The values below are Debye temperature and Fermi velocity of 7 crystals that contain magnesium, computed with LDA as implemented in VASP 6.6.1.

```
crystal,elastic Debye temperature (K),mean Fermi velocity (×10⁵ m/s)
MgRh (CsCl type),413,6.103
MgNiSb (half-Heusler),363,7.114
MgPtSb (half-Heusler),250,8.167
MgB2 (P6/mmm),1078,8.489
MgAg2 (Immm),245,12.325
MgTl (CsCl type),101,13.702
MgHg (CsCl type),160,14.167
```

Of all entries, MgB2 has the highest Debye temperature, 1078 K, and MgTl the lowest, 101 K. Where the Fermi velocity is higher, the Debye temperature is usually lower. Compare MgB2 and MgNiSb: the Fermi velocity is 8.489 ×10⁵ m/s for MgB2 and 7.114 ×10⁵ m/s for MgNiSb, yet the Debye temperature of MgB2, 1078 K, is higher than that of MgNiSb, 363 K.